What follows is a table of 8 films with (010) faces that contain arsenic together with their electron affinity, surface energy and band gap, each value calculated with PBE in VASP.

```json
[
  {"crystal": "Al2Ga2InAs2P3(010)", "crystal structure": "Cm", "film": "4.0 Å", "electron affinity (eV)": 3.7, "surface energy (J/m²)": 0.5, "band gap (eV)": 1.89},
  {"crystal": "AlGa3AsP3(010)", "crystal structure": "Cm", "film": "9.8 Å", "electron affinity (eV)": 4.3, "surface energy (J/m²)": 0.7, "band gap (eV)": 1.00},
  {"crystal": "AlGa4As5(010)", "crystal structure": "Cm", "film": "8.2 Å", "electron affinity (eV)": 3.9, "surface energy (J/m²)": 0.6, "band gap (eV)": 1.10},
  {"crystal": "Ga5SbAs4(010)", "crystal structure": "Cm", "film": "4.1 Å", "electron affinity (eV)": 3.8, "surface energy (J/m²)": 0.4, "band gap (eV)": 1.33},
  {"crystal": "GaIn2AsP2(010)", "crystal structure": "Imm2", "film": "6.2 Å", "electron affinity (eV)": 4.6, "surface energy (J/m²)": 0.6, "band gap (eV)": 0.39},
  {"crystal": "Al2GaSbAs2(010)", "crystal structure": "Cm", "film": "6.3 Å", "electron affinity (eV)": 4.8, "surface energy (J/m²)": 0.6, "band gap (eV)": 0.26},
  {"crystal": "GaInAs2(010)", "crystal structure": "Cm", "film": "8.4 Å", "electron affinity (eV)": 4.0, "surface energy (J/m²)": 0.5, "band gap (eV)": 0.92},
  {"crystal": "Ga5Sb2As3(010)", "crystal structure": "Cm", "film": "8.4 Å", "electron affinity (eV)": 3.9, "surface energy (J/m²)": 0.5, "band gap (eV)": 0.85}
]
```

In general, a larger electron affinity goes along with a smaller band gap in these crystals, with some exceptions. The tendency does not hold for AlGa3AsP3(010) and Ga5Sb2As3(010). Here the crystal with the larger electron affinity is AlGa3AsP3(010) (4.3 eV against 3.9 eV), but the band gap of AlGa3AsP3(010) (1.00 eV) is larger than that of Ga5Sb2As3(010) (0.85 eV). Looking at the band gap column, Al2Ga2InAs2P3(010) stands at the top with 1.89 eV, whereas Al2GaSbAs2(010), at 0.26 eV, has the smallest band gap of the table.